## Computed values of band gaps in crystals of space group P-3m1

VASP 6.6.1 was used with optB88-vdW to calculate band gaps. The calculations cover 9 crystals of space group P-3m1. The table below gives the results. The calculations start from structures that had already been relaxed with PBEsol. The mean atomic mass is not a calculated result. It follows directly from the chemical formula.

```
crystal,mean atomic mass (u),band gap (eV)
RbNaSeO4,35.92,3.6
Hf2SnO6,63.52,2.7
CsNaSeO4,42.70,3.5
Hf2NbN3,81.98,0.0
La2NbCrGe6,85.85,0.0
Mn2CdGeO6,39.09,0.0
KNaSeO4,29.29,3.7
ScInAg2O4,54.94,0.9
Zr3CN2,52.28,0.0
```

Sorting by band gap gives a rough picture of the mean atomic mass. Crystals with a larger band gap mostly have a lower mean atomic mass. Hf2SnO6 and Mn2CdGeO6 are an example of an exception. Although the band gap of Hf2SnO6 is larger, at 2.7 eV against 0.0 eV, its mean atomic mass is higher, at 63.52 u against 39.09 u. Going down the group in the series KNaSeO4 3.7 eV, RbNaSeO4 3.6 eV, CsNaSeO4 3.5 eV, the band gap decreases at every step.